## Crystals of space group Amm2 compared by mean nearest-neighbour distances

The table below lists the mean nearest-neighbour distances of 12 crystals of space group Amm2, as calculated with r2SCAN+rVV10 in VASP 6.6.1. The mean atomic mass is included for reference. It is derived from the composition, not calculated.

| crystal | mean nearest-neighbour distance (Å) | mean atomic mass (u) |
|---|---|---|
| GaBN2 | 1.56 | 27 |
| B2PN | 1.56 | 17 |
| AlBAsN | 1.67 | 32 |
| GaBAsN | 1.68 | 42 |
| InBAsN | 1.73 | 54 |
| CrTeO6 | 1.75 | 34 |
| WMo3O12 | 1.80 | 41 |
| NaLiTa2O6 | 1.98 | 49 |
| NbInF8 | 1.99 | 36 |
| NaTa2AgO6 | 2.13 | 59 |
| CdSn3O4 | 2.17 | 67 |
| La2AlGa3Ni2 | 2.63 | 79 |

Crystals with a larger mean nearest-neighbour distance tend, on the whole, to have a higher mean atomic mass as well. NbInF8 and InBAsN illustrate that the relation is not strict: NbInF8 has the larger mean nearest-neighbour distance of the two (1.99 Å against 1.73 Å), yet the lower mean atomic mass (36 u against 54 u).